We ran PBEsol calculations in the unnamed code for 13 crystals that contain indium and report their density, longitudinal speed of sound, band gap and transverse speed of sound in the following table.

| crystal | structure | density (g/cm³) | longitudinal speed of sound (km/s) | band gap (eV) | transverse speed of sound (km/s) |
|---|---|---|---|---|---|
| InFe3C | Pm-3m | 8.84 | 6.5 | 0.0 | 3.5 |
| GaInAg2Te4 | I-4 | 6.02 | 3.4 | 0.2 | 1.6 |
| In2O3 | R-3 | 6.84 | 5.5 | 1.2 | 3.0 |
| In2AuSb3 | Imm2 | 6.75 | 2.9 | 0.0 | 1.0 |
| Al3In3SbAs3P2 | P31m | 4.55 | 4.8 | 0.7 | 2.6 |
| KInS2 | I4/mcm | 3.66 | 3.6 | 2.2 | 2.0 |
| InFeCo2 | Heusler | 9.41 | 5.4 | 0.0 | 2.7 |
| Al3Ga2InSb6 | Pm | 4.95 | 4.2 | 0.5 | 2.4 |
| Ga2InN3 | I-4m2 | 6.49 | 6.5 | 0.7 | 3.6 |
| In7Sb2As4P | R3m | 5.53 | 3.9 | 0.0 | 2.1 |
| InCuAg | half-Heusler | 8.52 | 3.5 | 0.0 | 1.3 |
| ScInO3 | R-3c | 5.65 | 6.4 | 1.9 | 3.2 |
| InAgSeS | P3m1 | 6.80 | 3.9 | 0.0 | 1.6 |

At the top of the range in transverse speed of sound sits Ga2InN3 with 3.6 km/s, and at the bottom In2AuSb3 with 1.0 km/s. The longitudinal speed of sound and the transverse speed of sound broadly follow each other in this table: where one is higher, the other is mostly higher. Compare InAgSeS and KInS2: InAgSeS has a higher longitudinal speed of sound, 3.9 km/s against 3.6 km/s, and still its transverse speed of sound of 1.6 km/s is lower than the 2.0 km/s of KInS2. If we take only the 3 crystals that contain silver, the mean transverse speed of sound is 1.5 km/s, compared with 2.6 km/s for the remaining ones.